r2SCAN+D4 calculations in VASP supply the bulk modulus, band gap and shear modulus for the 8 crystals of two elements of this table.

| crystal | bulk modulus (GPa) | band gap (eV) | shear modulus (GPa) |
|---|---|---|---|
| CaTl (CsCl type) | 37.54 | 0.0 | 19.73 |
| CaCd (CsCl type) | 36.06 | 0.0 | 21.86 |
| ZnSe (zinc blende) | 67.03 | 1.9 | 27.70 |
| AlP (zinc blende) | 92.84 | 1.9 | 52.10 |
| InN (zinc blende) | 141.41 | 0.0 | 54.86 |
| BeS (zinc blende) | 100.28 | 3.6 | 70.06 |
| AlN (zinc blende) | 215.58 | 3.9 | 134.57 |
| BN (zinc blende) | 396.56 | 5.0 | 406.35 |

As a rule, the shear modulus is higher where the band gap is larger, with some exceptions. ZnSe has a larger band gap than InN (1.9 eV against 0.0 eV). Its shear modulus, at 27.70 GPa, is nevertheless lower than the 54.86 GPa of InN.